The surface energy, electron affinity, band gap and ionisation energy given here for 12 films with (010) faces were obtained by calculation, with r2SCAN as the method and VASP as the code.

| crystal | crystal structure | film | surface energy (J/m²) | electron affinity (eV) | band gap (eV) | ionisation energy (eV) |
|---|---|---|---|---|---|---|
| BaTiAg2S4(010) | I222 | 10.5 Å | 0.279 | 4.59 | 1.05 | 5.639 |
| Al4As3P(010) | Cm | 6.0 Å | 0.870 | 4.36 | 1.43 | 5.792 |
| LaTaO4(010) | P2/c | 17.0 Å | 0.706 | 2.65 | 4.39 | 7.038 |
| LiBO2(010) | P2_1/c | 10.9 Å | 0.704 | 0.73 | 6.00 | 6.731 |
| CsO(010) | Immm | 9.5 Å | 0.212 | 0.79 | 1.62 | 2.407 |
| Ge2BiSbTe5(010) | Cm | 12.1 Å | 0.132 | 3.98 | 0.74 | 4.724 |
| AgSbSe(010) | Pnma | 4.3 Å | 0.308 | 4.62 | 0.52 | 5.142 |
| BiSeI(010) | Pnma | 8.5 Å | 0.249 | 3.91 | 2.21 | 6.118 |
| Ga3In3Sb2As4(010) | Cm | 19.2 Å | 0.582 | 4.20 | 0.54 | 4.735 |
| Mg2Zn2CdTe5(010) | Imm2 | 4.4 Å | 0.281 | 3.25 | 2.54 | 5.794 |
| Sc3AlInN5(010) | Imm2 | 4.5 Å | 1.102 | 2.47 | 1.57 | 4.041 |
| PbF2(010) | Pnma | 9.6 Å | 0.386 | 1.60 | 4.72 | 6.329 |

Among all entries, LiBO2(010) shows the largest band gap and AgSbSe(010) the smallest band gap, with values of 6.00 eV and 0.52 eV respectively. Across the table, crystals with a larger electron affinity mostly have a smaller band gap, although the link is not strict. A counterexample appears with LaTaO4(010) and CsO(010): with 2.65 eV against 0.79 eV, LaTaO4(010) has the larger electron affinity, and still its band gap is larger, at 4.39 eV compared with 1.62 eV.